Calculations with r2SCAN, performed in the unnamed plane-wave code, provide the volume per atom and density of the 13 crystals with the fcc structure gathered in the following table.

```
crystal	volume per atom (Å³)	density (g/cm³)
Ag	17.30	10.36
Mo	15.85	10.05
Te	28.31	7.48
Sb	27.18	7.44
Ga	17.82	6.50
V	13.74	6.16
Br	25.98	5.11
Ti	17.35	4.58
Si	13.86	3.37
Be	7.88	1.90
Rb	99.42	1.43
K	76.26	0.84
Li	20.98	0.55
```

Within this table, the density and the volume per atom show no clear relation to each other. For any crystal, dividing the mean atomic mass in u by the volume per atom in Å³ gives the density, which becomes g/cm³ after multiplication by 1.6605.